Using VASP at the r2SCAN level, I obtained the density and mean nearest-neighbour distance of 17 crystals of space group Pm-3m, as listed below. I did not calculate the mean atomic mass. It is fixed by the chemical formula alone.

```
crystal,mean atomic mass (u),density (g/cm³),mean nearest-neighbour distance (Å)
CdHg3O4,97,11.390,2.4205
Lu3AlC,113,8.857,2.5601
Fe3NiN,48,7.426,2.0429
La4Mg3InAg8,100,7.072,3.1120
GaBi3Br3,134,6.851,3.0499
Cd3HgS4,83,6.724,2.7395
Te,128,6.529,3.1897
Cu3AgBr4,77,6.214,2.7433
LaY3N4,58,6.086,2.5063
Ti3SnC,55,6.000,2.2926
V4C3N,32,5.938,2.0702
Al4AsN3,28,4.285,2.2167
Ti3AlC,37,4.180,2.2580
Mg4Se3S,46,3.862,2.7000
Mg4SeO3,28,3.730,2.3193
Li4I3Cl,55,3.688,2.9233
Sc3GaSi,47,3.171,2.6841
```

In most cases, the crystal with the larger mean nearest-neighbour distance also has the higher mean atomic mass. One counterexample is Mg4SeO3 compared with Fe3NiN. Its mean nearest-neighbour distance is larger (2.3193 Å versus 2.0429 Å), while its mean atomic mass is lower (28 u versus 48 u). The mean nearest-neighbour distance is largest for Te, with 3.1897 Å, and smallest for Fe3NiN, with 2.0429 Å.